## Crystals of space group R3 that contain oxygen and their band gaps

For 9 crystals of space group R3 that contain oxygen we ran PBEsol calculations in VASP 6.6.1. The table shows the resulting band gaps. Structure relaxation was done beforehand, using PBE. The mean atomic mass does not come out of the calculations but follows from the chemical formula.

```
crystal    band gap (eV)  mean atomic mass (u)
LuAl3O6            4.703                    35
Y3AlO6             4.493                    39
ScGaBi2O6          2.960                    63
Li2HfWO6           2.927                    47
ScBBi2O6           2.915                    57
ScAlBi2O6          2.879                    59
GaIn2BiO6          1.956                    60
In3BiO6            1.694                    65
VAl3O6             0.000                    23
```

In this table there is no clear relation between mean atomic mass and band gap. Among these crystals, LuAl3O6 has the largest band gap (4.703 eV) and VAl3O6 the smallest (0.000 eV). The series ScBBi2O6 2.915 eV, ScAlBi2O6 2.879 eV, ScGaBi2O6 2.960 eV shows that the band gap does not follow the group in a simple way.